**Crystals of four elements compared by density, elastic constant C33 and elastic constant C13**

The following table gives density, elastic constant C33 and elastic constant C13 for each of 11 crystals of four elements, as calculated at the PET-OMat-S level in UPET.

```
crystal      structure  density (g/cm³)  C33 (GPa)  C13 (GPa)
CrWMo2N4         P-3m1            10.30     682.34        190
ZrHfMo4N6           R3             9.48     630.51        216
Ta3Ga2Mo3C4       P3m1            10.91     318.89        158
LaEuV2O8         I-4m2             4.74     250.84         62
Ni4AgPdSn2         R3m             9.72     220.20        102
Zn3BeSeS3         P3m1             4.03     150.24         37
ZrHfAl2Pd2       P-62m             8.36     138.09        118
Al2In3AsP4         R3m             4.03     128.11         34
ZnGeAsP            R3m             4.54     111.14         31
MgZn3CdSe5         R3m             4.74      93.67         31
Y2InPdSn4       P4/mmm             7.52      89.14         50
```

At the upper end of the elastic constant C33 column stands CrWMo2N4 with 682.34 GPa. At the lower end stands Y2InPdSn4 with 89.14 GPa. The elastic constant C13 and the elastic constant C33 tend to rise together: a higher elastic constant C13 usually comes with a higher elastic constant C33.

Not every pair follows the rule. For ZrHfAl2Pd2 the elastic constant C13 is 118 GPa and for LaEuV2O8 it is 62 GPa, yet the elastic constant C33 of ZrHfAl2Pd2 (138.09 GPa) is lower than that of LaEuV2O8 (250.84 GPa). If the table is split into the 3 crystals that contain molybdenum and the remainder, the mean elastic constant C33 is 543.91 GPa in the first group and 147.68 GPa in the second.